Change in volume per atom and distance to the site's neighbours of point defects in crystals that contain iodine

UPET 0.3.1 was used with PET-OMat-S to calculate change in volume per atom and distance to the site's neighbours. The calculations cover 20 point defects in crystals that contain iodine. The table below gives the results.

```
crystal      crystal structure                                                               defect  change in volume (%)  mean distance to neighbours (Å)
MnSbSe2I                  C2/m                                                               25% Sn                 -0.76                             3.01
Cs2PtI6                  Fm-3m                                           Fe-doped, cell of 36 atoms                 -1.19                             2.69
KNa3I4                   Pm-3m                                           Se-doped, cell of 32 atoms                 -1.97                             2.92
LiI                   wurtzite                                           Te-doped, cell of 36 atoms                  0.29                             2.67
KIO3                        P1                                                             12.5% Si                 -1.12                             1.59
ZnI2O6                    P2_1                                                             12.5% Si                 -2.79                             1.63
CsI3                      Pnma                                                               25% Ba                 -2.90                             3.84
La2Al2I               P6_3/mmc                                                                25% S                 -2.92                             3.12
Cs2SnI4Br2              I4/mmm                                           Te-doped, cell of 36 atoms                  0.07                             2.86
LiIO3                     P6_3                                           Si-doped, cell of 30 atoms                 -2.00                             1.59
Na3ICl2                  P-3m1  S-doped, +2.4% biaxial strain in the (0001) plane, cell of 24 atoms                 -0.26                             2.97
BaNa4S2I2               P4/mmm                                                             12.5% Te                 -0.62                             3.55
Li4PbSe2I2              P4/mmm                                                              12.5% S                 -3.91                             2.59
SrLi4Se2I2              P4/mmm                                            S-doped, cell of 36 atoms                 -1.66                             2.99
Hg2PI                      R3m                                                               25% Se                  3.23                             2.81
Pd8PI                      P-4                                           As-doped, cell of 40 atoms                  0.67                             2.47
Cs4HI2F                   Cmmm                                           Cl-doped, cell of 32 atoms                  2.26                             3.32
TlI                  rock salt                                           Te-doped, cell of 32 atoms                 -1.38                             3.36
Cs3La3Si2I4                 Cc                                           Ca-doped, cell of 24 atoms                  0.04                             3.02
CsCu2I3                   Cmcm                                           Te-doped, cell of 24 atoms                 -0.22                             2.48
```

Se-doped KNa3I4 and Si-doped LiIO3 stand close together in change in volume per atom, at -1.97 % and -2.00 %. In distance to the site's neighbours they are clearly apart, at 2.92 Å and 1.59 Å. No clear tendency links the change in volume per atom to the distance to the site's neighbours in these data. Averaged over the 3 crystals that contain oxygen, the distance to the site's neighbours is 1.60 Å. Averaged over the others, it is 2.98 Å.